Results for crystals of space group I4/m: bulk modulus, formation energy and elastic constant C11

The table lists 14 crystals of space group I4/m with their bulk modulus, formation energy and elastic constant C11. All values were calculated with SevenNet-0 in SevenNet 0.13.0.

| crystal | bulk modulus (GPa) | formation energy (eV/atom) | C11 (GPa) |
|---|---|---|---|
| TaAg4 | 110.70 | 0.3175 | 137.8 |
| Ni2Pt12Ru | 219.19 | -0.0014 | 274.3 |
| FeNi2Pt12 | 219.72 | -0.0305 | 272.2 |
| Ni2CuPt12 | 214.83 | -0.0355 | 265.8 |
| CrNi4 | 191.05 | -0.0698 | 265.6 |
| TaPt4 | 246.76 | -0.6047 | 290.3 |
| Cd4HgO5 | 128.33 | -0.8708 | 170.5 |
| Zr4HfSe10 | 98.73 | -1.1758 | 143.7 |
| Na4PtO4 | 24.10 | -1.1932 | 27.9 |
| Zr4HfS10 | 128.55 | -1.3879 | 188.8 |
| HfTi4N4 | 238.92 | -1.6625 | 418.8 |
| Na4TaO4 | 40.68 | -1.8203 | 47.6 |
| Sr2CuTeO6 | 108.52 | -1.8385 | 191.5 |
| Sr2LiRuO6 | 95.93 | -1.9150 | 150.2 |

At the top of the range in elastic constant C11 is HfTi4N4, with 418.8 GPa. At the bottom is Na4PtO4, with 27.9 GPa. In general, a higher elastic constant C11 goes with a higher bulk modulus. Sr2CuTeO6 and Cd4HgO5 break the tendency. With 191.5 GPa, Sr2CuTeO6 has a higher elastic constant C11 than Cd4HgO5, which has 170.5 GPa. Yet the bulk modulus of Sr2CuTeO6, 108.52 GPa, is lower than that of Cd4HgO5, 128.33 GPa. Sr2LiRuO6 and TaAg4 form one more exception. The elastic constant C11 is higher for Sr2LiRuO6 (150.2 GPa) than for TaAg4 (137.8 GPa). The bulk modulus, however, is lower for Sr2LiRuO6. It is 95.93 GPa, compared with 110.70 GPa for TaAg4. The 5 crystals that contain oxygen have a mean elastic constant C11 of 117.5 GPa. The others have a mean of 250.8 GPa.